For 14 crystals of space group P-3m1, degree of spin polarisation near the Fermi level and mean nearest-neighbour distance were computed. The method was PBE, and the program was VASP. The table shows the results.

| crystal | degree of spin polarisation (%) | mean nearest-neighbour distance (Å) |
|---|---|---|
| Mn2Pd | 4.3 | 2.6928 |
| TiCrTe2 | 4.5 | 2.8116 |
| In3Co2Ni | 8.6 | 2.7142 |
| CoRh | 21.4 | 2.5429 |
| CrPtSe2 | 22.7 | 2.6262 |
| NiCu3Pt2 | 49.2 | 2.5975 |
| AlCo3 | 51.6 | 2.4736 |
| Fe5Pt | 59.4 | 2.5408 |
| MnTl2CoBr6 | 61.8 | 2.7845 |
| Fe3Co2Pt | 73.9 | 2.4707 |
| Fe3Co2Pd | 74.6 | 2.4574 |
| Fe3Co2Ni | 76.7 | 2.4537 |
| Mn3Co2Ni | 83.0 | 2.4878 |
| Na2VF6 | 100.0 | 1.9955 |

Where the mean nearest-neighbour distance is larger, the degree of spin polarisation near the Fermi level is mostly lower. MnTl2CoBr6 does not follow this. Its mean nearest-neighbour distance is larger than that of CoRh, 2.7845 Å against 2.5429 Å. Yet its degree of spin polarisation near the Fermi level is higher: 61.8 % against 21.4 %.